### Calculated minimum optical phonon frequency and band gap of crystals of space group Cmmm

Listed below are the calculated minimum optical phonon frequency and band gap of 12 crystals of space group Cmmm. All values come from PBE calculations carried out in Quantum ESPRESSO.

| crystal | min. optical phonon at Γ (cm⁻¹) | band gap (eV) |
|---|---|---|
| ZrHfO4 | 107.0 | 3.63 |
| BiSbO4 | 79.8 | 0.82 |
| LiInO2 | 58.5 | 1.41 |
| ScTaO4 | -53.3 | 2.65 |
| YAl3N4 | 136.2 | 1.78 |
| MgZnF4 | 79.8 | 4.85 |
| MnPbO4 | -54.0 | 0.00 |
| NbMo | 189.9 | 0.00 |
| SiSn3O8 | 123.1 | 0.99 |
| WMo | 139.4 | 0.00 |
| YTaO4 | -133.6 | 2.76 |
| TiTa | -33.6 | 0.00 |

No clear connection between the band gap and the minimum optical phonon frequency can be seen among these crystals. The table reports phonon frequencies, with imaginary frequencies written as negative values. An imaginary frequency signifies that this form of the structure is not stable.